For each of 7 crystals with the Heusler structure, the table gives Young's modulus, maximum zone-centre phonon frequency without LO shift and bulk modulus. Values are results of PBEsol calculations carried out with CP2K.

\begin{tabular}{lrrr}
\hline
crystal & Young's modulus (GPa) & max. phonon at Γ, no LO shift (cm⁻¹) & bulk modulus (GPa) \\
\hline
Ni2AuSn & 93.2 & 195.2 & 165 \\
Ni2AgSn & 97.0 & 201.4 & 149 \\
ZrCu2Ag & 113.2 & 215.3 & 140 \\
ZrCu2Au & 138.5 & 220.4 & 167 \\
TiGaNi2 & 159.8 & 257.4 & 188 \\
LiCo2Sn & 163.7 & 419.7 & 133 \\
V2FeMo & 305.2 & 270.6 & 253 \\
\hline
\end{tabular}

The Young's modulus and the maximum zone-centre phonon frequency without LO shift broadly rise together: a higher Young's modulus usually comes with a higher maximum zone-centre phonon frequency without LO shift. A counterexample is V2FeMo against LiCo2Sn: its Young's modulus is higher (305.2 GPa against 163.7 GPa), but its maximum zone-centre phonon frequency without LO shift of 270.6 cm⁻¹ is lower than the 419.7 cm⁻¹ of LiCo2Sn. Of the crystals listed, V2FeMo has the highest Young's modulus, at 305.2 GPa, and Ni2AuSn the lowest, at 93.2 GPa.